This table contains 9 crystals that contain nitrogen. Their volume per atom and density were not taken from experiment but calculated with SevenNet-l3i5+D3(BJ) in SevenNet 0.13.0. The column for the mean atomic mass is derived from the chemical formula of each crystal.

| crystal | volume per atom (Å³) | density (g/cm³) | mean atomic mass (u) |
|---|---|---|---|
| La2Y2N3F3 (Pm) | 16.03 | 5.747 | 55 |
| ScInN2 (P-4m2) | 14.88 | 5.240 | 47 |
| SiGe2Sn3N8 (Pm) | 14.08 | 5.403 | 46 |
| HfSi2GeN4O2 (P1) | 13.51 | 4.860 | 40 |
| YAlN2 (C2/m) | 11.72 | 5.098 | 36 |
| GaBPN (R3m) | 11.70 | 4.452 | 31 |
| LiNO3 (R3m) | 11.46 | 1.997 | 14 |
| Be2InN2Cl (P-6m2) | 10.87 | 4.997 | 33 |
| Si3N4 (I-43d) | 9.57 | 3.476 | 20 |

The volume per atom ranges from 9.57 Å³ for Si3N4 to 16.03 Å³ for La2Y2N3F3. Crystals with a larger volume per atom tend to have a higher mean atomic mass as well. One deviation is found for GaBPN and Be2InN2Cl. The volume per atom is 11.70 Å³ for GaBPN and 10.87 Å³ for Be2InN2Cl, while the mean atomic mass is 31 u and 33 u, so the mean atomic mass of GaBPN is lower despite its larger volume per atom.